For 6 crystals of space group Pna2_1 that contain nitrogen, the density, lattice parameter a and lattice parameter b were calculated with SevenNet-0 using SevenNet 0.13.0 and are given below.

```
crystal  density (g/cm³)  a (Å)   b (Å)
ZnSiN2               4.8  5.283  6.3387
MgSiN2               3.1  5.317  6.4855
CdSiN2               5.7  5.446  6.7833
ZnGeN2               5.9  5.516  6.5039
MgGeN2               4.3  5.569  6.6372
ZnSnN2               6.3  5.921  6.8332
```

In most cases, the lattice parameter a is larger where the lattice parameter b is larger. Compared with ZnGeN2, CdSiN2 has a larger lattice parameter b, 6.7833 Å against 6.5039 Å, and nevertheless a smaller lattice parameter a, 5.446 Å against 5.516 Å.